### Band gap, mean nearest-neighbour distance and lattice parameter c of crystals with the wurtzite structure

Below are 12 crystals with the wurtzite structure with their band gap, mean nearest-neighbour distance and lattice parameter c. We computed them with PBEsol, using ABINIT 10.8.3.

```
crystal  band gap (eV)  mean nearest-neighbour distance (Å)  c (Å)
HgTe              0.00                                 2.82   7.56
CdTe              0.68                                 2.81   7.52
AlSb              0.97                                 2.66   7.15
ZnTe              1.26                                 2.63   7.05
MgSe              2.53                                 2.57   6.79
CdS               1.07                                 2.52   6.71
LiBr              4.82                                 2.51   6.61
InN               0.00                                 2.16   5.72
CdO               0.00                                 2.18   5.66
BeS               3.45                                 2.09   5.63
HgO               0.00                                 2.22   5.49
AlN               4.10                                 1.89   4.98
```

Across the table, the mean nearest-neighbour distance ranges from 1.89 Å for AlN to 2.82 Å for HgTe. The lattice parameter c and the mean nearest-neighbour distance mostly go together: a larger lattice parameter c usually means a larger mean nearest-neighbour distance. Compare InN and HgO. InN has a larger lattice parameter c (5.72 Å, against 5.49 Å for HgO), but a smaller mean nearest-neighbour distance (2.16 Å, against 2.22 Å). Down the group, the mean nearest-neighbour distance rises at each step: ZnTe 2.63 Å, CdTe 2.81 Å, HgTe 2.82 Å.